**Computed outward shift of the neighbours, maximum shift of a host atom and defect formation energy for arsenic vacancies**

Using UPET at the PET-OMat-S level, I obtained the outward shift of the neighbours, maximum shift of a host atom and defect formation energy for 13 arsenic vacancies, as tabulated below.

| crystal | crystal structure | defect | mean outward shift of neighbours (Å) | max. shift of a host atom (Å) | defect formation energy (eV) |
|---|---|---|---|---|---|
| AlInSbAs | Pmm2 | As vacancy, cell of 31 atoms | -0.1 | 0.56 | 2.695 |
| Ti4As3 | I-43d | As vacancy, cell of 27 atoms | 0.1 | 0.13 | 2.878 |
| AlGa5As6 | Pm | As vacancy (site 4 of 6), cell of 23 atoms | -0.1 | 0.53 | 2.884 |
| In4AsN3 | P-43m | As vacancy, cell of 31 atoms | -0.3 | 0.28 | 0.543 |
| K2SnAs2S6 | P-3 | As vacancy, cell of 32 atoms | -0.7 | 1.87 | 1.182 |
| AlGa2As3 | I-4m2 | As vacancy (next to 4 Ga), +1% biaxial strain in the (001) plane, cell of 29 atoms | -0.1 | 0.53 | 3.049 |
| GaAs | Cmc2_1 | As vacancy, +1% biaxial strain in the (10-10) plane, cell of 31 atoms | -0.2 | 0.38 | 2.867 |
| Al2Ga2InAs5 | R3m | As vacancy (next to 1 Al and 3 In), cell of 29 atoms | -0.3 | 0.41 | 1.761 |
| ScAsSe | I4/mmm | As vacancy, cell of 29 atoms | -0.1 | 0.17 | 0.613 |
| NaZnAs | P4/nmm | As vacancy, cell of 23 atoms | -0.2 | 0.16 | 1.979 |
| CaMg2As2 | P-3m1 | As vacancy, cell of 29 atoms | 0.0 | 0.15 | 3.143 |
| In3AsP2 | Imm2 | As vacancy, cell of 29 atoms | -0.2 | 0.45 | 2.151 |
| In5As4P | R3m | As vacancy (site 3 of 4), cell of 29 atoms | -0.2 | 0.49 | 2.106 |

The defect formation energy ranges from 0.543 eV for the As vacancy in In4AsN3 to 3.143 eV for the As vacancy in CaMg2As2. In general, the outward shift of the neighbours is larger where the defect formation energy is higher, although the trend is not strict. An exception is found for the As vacancy in GaAs and the As vacancy in ScAsSe: the defect formation energy of the As vacancy in GaAs is higher (2.867 eV against 0.613 eV), yet its outward shift of the neighbours is smaller (-0.2 Å against -0.1 Å).

Here the defects carry no charge, and atoms removed or added are exchanged with the pure elements.